### Effective electron mass, formation energy and band gap of crystals of three elements

LDA calculations in VASP supply the effective electron mass, formation energy and band gap for the 8 crystals of three elements of this table.

```
crystal   structure  electron mass (mₑ)  formation energy (eV/atom)  band gap (eV)
NaInF4         R-3m               0.529                     -2.8156           4.20
La3LuO6          Cm               1.311                     -3.7939           3.77
HfGeO4         Cmmm               0.360                     -2.9496           1.63
CsBiO2         P4mm               2.535                     -1.4194           1.02
Ga2InN3       I-4m2               0.106                     -0.5582           0.83
AlGa4As5        I-4               0.048                     -0.3469           0.81
Cd6SeS5        P3m1               0.091                     -0.6479           0.63
Zn3CdO4        C2/m               0.176                     -1.4904           0.50
```

The effective electron mass ranges from 0.048 mₑ for AlGa4As5 to 2.535 mₑ for CsBiO2. The formation energy mostly falls as the effective electron mass rises across the table. CsBiO2 has a larger effective electron mass than HfGeO4 (2.535 mₑ against 0.360 mₑ). Its formation energy, at -1.4194 eV/atom, is nevertheless higher than the -2.9496 eV/atom of HfGeO4. For the 4 crystals that contain oxygen, the mean effective electron mass comes to 1.095 mₑ. For the others it comes to 0.194 mₑ.